**Density and volume per atom of crystals of space group P6/mmm that contain oxygen**

The density and volume per atom of 9 crystals of space group P6/mmm that contain oxygen in this table come from PET-MAD-S 1.6 calculations in UPET 0.3.1. The mean atomic mass follows directly from the composition and was not calculated.

```
crystal   density (g/cm³)  volume per atom (Å³)  mean atomic mass (u)
CaW6O18               6.7                14.279                  57.2
SrW6O18               6.8                14.387                  59.1
ReMoO6                5.4                14.629                  47.3
MoO3                  4.0                14.894                  36.0
WO3                   6.5                14.905                  58.0
KAs4ClO6              3.7                17.804                  39.2
KAs4BrO6              3.9                18.103                  42.9
KAs4IO6               4.1                18.734                  46.8
WS2O                  4.9                22.302                  66.0
```

Crystals with a higher mean atomic mass mostly have a higher density as well. The trend fails for WS2O against CaW6O18. Mean atomic mass: 66.0 u and 57.2 u. Density: 4.9 g/cm³ and 6.7 g/cm³. So WS2O has the higher mean atomic mass, yet its density is lower. WS2O is less dense than CaW6O18 because its atoms take up more room (22.302 Å³ against 14.279 Å³ per atom). This more than offsets their greater mass. Among the 4 crystals that contain tungsten, the mean density is 6.2 g/cm³. Among the others it is 4.2 g/cm³.